## Oxygen vacancies: maximum shift of a host atom and outward shift of the neighbours

Below are the maximum shift of a host atom and outward shift of the neighbours of 7 oxygen vacancies, each obtained from a SevenNet-l3i5+D3(BJ) calculation in SevenNet.

```
crystal    crystal structure                                               defect  max. shift of a host atom (Å)  mean outward shift of neighbours (Å)
Sr2ScVO6                I4/m            O vacancy (6-fold site), cell of 29 atoms                          0.495                                  0.20
ZrSiO4                I4_1/a                          O vacancy, cell of 23 atoms                          0.238                                 -0.24
MgZnO2                  Cmmm            O vacancy (site 1 of 2), cell of 31 atoms                          0.225                                 -0.16
SrCaAu4O8                I-4            O vacancy (site 2 of 2), cell of 27 atoms                          0.221                                 -0.12
Li8TiO6               P6_3cm  O vacancy (next to 4 Li and 1 Ti), cell of 29 atoms                          0.186                                  0.10
La2LuYO6                P3m1   O vacancy (next to 3 La and 1 Y), cell of 29 atoms                          0.145                                 -0.02
MgSn3O4                 Pmm2  O vacancy (next to 2 Mg and 2 Sn), cell of 31 atoms                          0.112                                  0.00
```

The O vacancy in Sr2ScVO6 has the largest maximum shift of a host atom in the table (0.495 Å), and the O vacancy in MgSn3O4 has the smallest maximum shift of a host atom (0.112 Å). No clear relation between the maximum shift of a host atom and the outward shift of the neighbours is seen in this table.